# Calculated elastic constant C11, elastic constant C13 and shear modulus across crystals that contain silicon

Using PBEsol in VASP 6.6.1, we calculated the elastic constant C11, elastic constant C13 and shear modulus of 14 crystals that contain silicon, and the results are listed below.

```
crystal      structure  C11 (GPa)  C13 (GPa)  shear modulus (GPa)
FeSi2           P4/mmm        367     105.21               132.07
SiSn3O8            R-3        417     117.54               116.82
SiGe          P6_3/mmc        165      32.30                56.37
Co3PdSi3Ge          R3        315     147.12                84.18
CdSiSb2          I-42d         75      41.36                24.26
PdSi2           I4/mcm        273     102.72                36.83
TaNbSi4         P4/mmm        269     107.39               138.17
Ca6SiSnO2       P4/mmm        133      29.89                51.22
VSi2            P6_422        395      79.37               157.53
Co3PdSi4            R3        350     158.96                93.66
Co2NiMo2Si4       P3m1        269     149.74                56.94
ZrSi2SnO8        I-4m2        379     146.58                94.94
LaTaSiGeO8       I-4m2        356     132.47                74.58
Ga2CdSiAs4       I-42m        104      51.61                37.65
```

For shear modulus, the extremes are VSi2 (157.53 GPa), with the highest value, and CdSiSb2 (24.26 GPa), with the lowest value. In most cases, the crystals with a higher shear modulus also show a higher elastic constant C11. Exceptions exist. For TaNbSi4, the shear modulus is 138.17 GPa and the elastic constant C11 269 GPa, for LaTaSiGeO8 they are 74.58 GPa and 356 GPa, so the shear modulus of TaNbSi4 is higher while its elastic constant C11 is lower.